**Table of Debye temperature and longitudinal speed of sound for crystals that contain lead**

Here we give the Debye temperature and longitudinal speed of sound of 17 crystals that contain lead. The values come from PBEsol calculations in VASP.

| crystal | structure | elastic Debye temperature (K) | longitudinal speed of sound (km/s) |
|---|---|---|---|
| Ag2PbAsI | P3m1 | 148.1 | 2.74 |
| SrPb | P4/mmm | 170.9 | 2.83 |
| CdPtPb | half-Heusler | 156.9 | 3.07 |
| LiRuPb2 | Heusler | 156.5 | 3.13 |
| ZnPbTe2 | R-3m | 172.1 | 3.14 |
| Pb4Te3Se | Pm-3m | 188.8 | 3.17 |
| ZnPb2Te2S | P-3m1 | 168.4 | 3.17 |
| Pb5Se3S2 | I4/mmm | 215.2 | 3.47 |
| CdPbSe2 | R-3m | 201.7 | 3.49 |
| SnPb2Se2S | Immm | 226.7 | 3.63 |
| PbF2 | fluorite | 226.7 | 3.71 |
| RhPb | P6/mmm | 264.0 | 4.09 |
| CaHfTiPbO6 | Pm | 360.6 | 5.04 |
| ZrPb2O6 | P-3m1 | 374.1 | 5.07 |
| Ca3PbS4 | Pm-3m | 350.1 | 5.23 |
| LaAlPbO4 | I4mm | 394.7 | 5.43 |
| CaGe2PbO6 | Fm-3m | 595.0 | 6.81 |

- CaGe2PbO6 has the highest longitudinal speed of sound in the table, 6.81 km/s. Ag2PbAsI has the lowest, 2.74 km/s.
- The longitudinal speed of sound and the Debye temperature tend to rise together. A higher longitudinal speed of sound usually comes with a higher Debye temperature.
- Compare LiRuPb2 and SrPb: longitudinal speed of sound 3.13 km/s and 2.83 km/s, Debye temperature 156.5 K and 170.9 K. Here the crystal with the higher longitudinal speed of sound has the lower Debye temperature, against the trend.
- Split the table in two. The 4 crystals that contain oxygen have a mean longitudinal speed of sound of 5.59 km/s. The remaining ones average 3.45 km/s.